## Calculated bulk modulus and mean nearest-neighbour distance of crystals that contain indium

Listed here are 10 crystals that contain indium together with their bulk modulus and mean nearest-neighbour distance, each calculated with PBE+D4 in VASP.

| crystal | structure | bulk modulus (GPa) | mean nearest-neighbour distance (Å) |
|---|---|---|---|
| Al3InP4 | P-43m | 83.00 | 2.3882 |
| AlInP2 | P-4m2 | 77.18 | 2.4154 |
| GaInP2 | P-4m2 | 74.38 | 2.4181 |
| AlIn3P4 | P-43m | 70.95 | 2.4414 |
| GaInSe3 | R3m | 37.86 | 2.5136 |
| InP | zinc blende | 65.54 | 2.5508 |
| InAs | wurtzite | 54.10 | 2.6445 |
| InAlSb2 | P-4m2 | 48.61 | 2.7138 |
| InSb | wurtzite | 42.04 | 2.8298 |
| InSb | zinc blende | 41.86 | 2.8322 |

The mean nearest-neighbour distance ranges from 2.3882 Å for Al3InP4 to 2.8322 Å for InSb (zinc blende). In most cases, a crystal with a larger mean nearest-neighbour distance has a lower bulk modulus. The tendency does not hold for InAlSb2 and GaInSe3. Although the mean nearest-neighbour distance of InAlSb2 is larger (2.7138 Å, compared with 2.5136 Å), its bulk modulus of 48.61 GPa is higher than the 37.86 GPa of GaInSe3.